The band gap and volume per atom of crystals of space group R-3 that contain hydrogen, as calculated

Below, the band gap and volume per atom are listed for 8 crystals of space group R-3 that contain hydrogen. These values were obtained from calculations with PBEsol in VASP 6.6.1. Unlike the other columns, the mean atomic mass follows from the formula and not from the calculations.

| crystal | band gap (eV) | volume per atom (Å³) | mean atomic mass (u) |
|---|---|---|---|
| PTe3H | 0.0 | 21.51 | 83.0 |
| SbTe3H | 0.0 | 25.03 | 101.1 |
| AsTe3H | 0.0 | 22.73 | 91.7 |
| HfWH2O6 | 2.1 | 8.98 | 46.0 |
| NbBiH2O6 | 1.0 | 9.50 | 40.0 |
| MgGeH6 | 0.3 | 8.70 | 12.9 |
| ZnGeH6 | 0.0 | 10.20 | 18.0 |
| CdPtH6 | 0.8 | 8.92 | 39.2 |

- The band gap and the volume per atom broadly run in opposite directions: the crystals with a larger band gap mostly have a smaller volume per atom.
- An exception is seen with HfWH2O6 and MgGeH6: HfWH2O6 has the larger band gap (2.1 eV against 0.3 eV), yet its volume per atom (8.98 Å³) is larger than that of MgGeH6 (8.70 Å³).
- Averaged over the 3 crystals that contain tellurium, the band gap comes to 0.0 eV. The other crystals give a mean of 0.8 eV.

Measured band gaps are usually larger than those calculated with PBEsol.